This table collects calculated mean nearest-neighbour distance and minimum direct gap for 11 crystals that contain selenium, obtained with GFN1-xTB in tblite. The mean atomic mass was not calculated with the method above. It follows from the chemical formula.

\begin{tabular}{lrrr}
\hline
crystal & mean nearest-neighbour distance (Å) & mean atomic mass (u) & minimum direct gap (eV) \\
\hline
ZrSeS (Cm) & 2.57 & 67.4 & 0.5 \\
ZrSe2 (Pa-3) & 2.68 & 83.1 & 0.2 \\
ZrSe2 (Pca2\_1) & 2.66 & 83.1 & 0.4 \\
W2MoSe2S4 (Cm) & 2.45 & 83.3 & 1.8 \\
W2MoSe3S3 (Cm) & 2.46 & 88.5 & 1.7 \\
W2SeS3 (Pmm2) & 2.43 & 90.5 & 1.7 \\
WMoSe3S (Cm) & 2.48 & 91.5 & 1.5 \\
W2Mo2Se7S (Pm) & 2.52 & 95.4 & 1.4 \\
W2Mo2TeSe7 (Pm) & 2.56 & 103.3 & 1.2 \\
W2Se3S (Pmn2\_1) & 2.47 & 106.1 & 1.6 \\
WSe2 (R3m) & 2.52 & 113.9 & 2.0 \\
\hline
\end{tabular}

Among these crystals, the minimum direct gap is largest for WSe2 (2.0 eV) and smallest for ZrSe2 (Pa-3) (0.2 eV). The minimum direct gap and the mean nearest-neighbour distance tend to move in opposite directions: a larger minimum direct gap usually goes with a smaller mean nearest-neighbour distance. WSe2 and W2MoSe3S3 break the pattern. The minimum direct gap is 2.0 eV for WSe2 and 1.7 eV for W2MoSe3S3, yet the mean nearest-neighbour distance of WSe2, 2.52 Å, is larger than the 2.46 Å of W2MoSe3S3. The 3 crystals that contain zirconium have a mean minimum direct gap of 0.4 eV, while the others have one of 1.6 eV.